**Crystals that contain oxygen: band gap, maximum atomic spin moment and mean nearest-neighbour distance**

We calculated the band gap, maximum atomic spin moment and mean nearest-neighbour distance of 17 crystals that contain oxygen with HSE06, using the unnamed code. The results are collected in the table.

| crystal | band gap (eV) | max. spin moment of an atom (μB) | mean nearest-neighbour distance (Å) |
|---|---|---|---|
| Ir3WO8 (Immm) | 0.0 | 0.330 | 1.94 |
| Sr3Ru2O7 (I4/mmm) | 0.0 | 1.255 | 2.11 |
| La2MoO2 (I4/mmm) | 0.0 | 4.316 | 2.65 |
| Sr2LiRuO6 (I4/m) | 0.0 | 0.639 | 2.02 |
| ZrTiV2O8 (P1) | 2.2 | 0.831 | 1.84 |
| La2NiO4 (I4/mmm) | 2.6 | 1.651 | 2.13 |
| Y2NiO4 (I4/mmm) | 2.7 | 1.630 | 2.03 |
| Mg4VO5 (I4/m) | 2.7 | 2.376 | 2.09 |
| Mg4ZnNi3O8 (P-6m2) | 2.8 | 1.736 | 2.01 |
| Lu2NiO4 (I4/mmm) | 2.9 | 1.627 | 2.00 |
| CrBiO3 (R3c) | 3.5 | 2.567 | 2.04 |
| ScCrO3 (R3c) | 4.6 | 2.562 | 1.99 |
| Mg2NiO3 (Immm) | 5.3 | 1.717 | 2.09 |
| Gd2O3 (P-3m1) | 5.3 | 6.921 | 2.31 |
| GdScO3 (Pnma) | 6.1 | 6.931 | 2.12 |
| Gd3YSc4O12 (Pm) | 6.2 | 6.931 | 2.12 |
| GdY3Sc4O12 (Pm) | 6.3 | 6.928 | 2.12 |

On the whole, the maximum atomic spin moment tended to be larger where the band gap was larger. Lu2NiO4 and La2MoO2 went against the tendency. The band gap was larger for Lu2NiO4 (2.9 eV) than for La2MoO2 (0.0 eV), while the maximum atomic spin moment of Lu2NiO4 (1.627 μB) was smaller than that of La2MoO2 (4.316 μB). We split the table into the 4 crystals that contain gadolinium and the rest. Their mean maximum atomic spin moments were 6.928 μB and 1.787 μB. Calculations of this kind do not show whether all of these crystals can be made, and some of them exist only on paper.